The maximum atomic spin moment and maximum gap near the Fermi level of 7 point defects in crystals that contain nitrogen were calculated with LAK. The program was VASP. The results are in the table. Before these calculations, the structures had been relaxed with PBE.

```
crystal   crystal structure                                      defect  max. spin moment of an atom (μB)  max. gap near the Fermi level (eV)
Ge2SiN4                 R3m  Si vacancy (4-fold site), cell of 27 atoms                             0.727                                 0.9
Ga4InN5                 R3m  Ga vacancy (site 4 of 4), cell of 29 atoms                             0.533                                 0.2
Al5InN6                  Cm  Al vacancy (site 5 of 5), cell of 35 atoms                             0.511                                 2.2
Si3N4                  P31c                   C-doped, cell of 28 atoms                             0.392                                 3.3
ScAlN2                 P3m1     far pair of S dopants, cell of 36 atoms                             0.220                                 3.0
AlGaInN3                 Cm                  Cd-doped, cell of 36 atoms                             0.214                                 1.5
AlN             zinc blende                  Cd-doped, cell of 54 atoms                             0.135                                 3.6
```

The maximum atomic spin moment and the maximum gap near the Fermi level mostly move in opposite ways. A crystal with a larger maximum atomic spin moment usually has a smaller maximum gap near the Fermi level. Not every pair follows the trend. Take C-doped Si3N4 and Cd-doped AlGaInN3, with a maximum atomic spin moment of 0.392 μB and 0.214 μB. The maximum gap near the Fermi level values are 3.3 eV and 1.5 eV. So the maximum gap near the Fermi level of C-doped Si3N4 is larger, against the trend.

Of all the crystals, Cd-doped AlN has the largest maximum gap near the Fermi level. It is 3.6 eV. At the other end stands the Ga vacancy in Ga4InN5, with 0.2 eV. 3 crystals in the table contain indium. Their mean maximum gap near the Fermi level is 1.3 eV. The other crystals have a mean maximum gap near the Fermi level of 2.7 eV.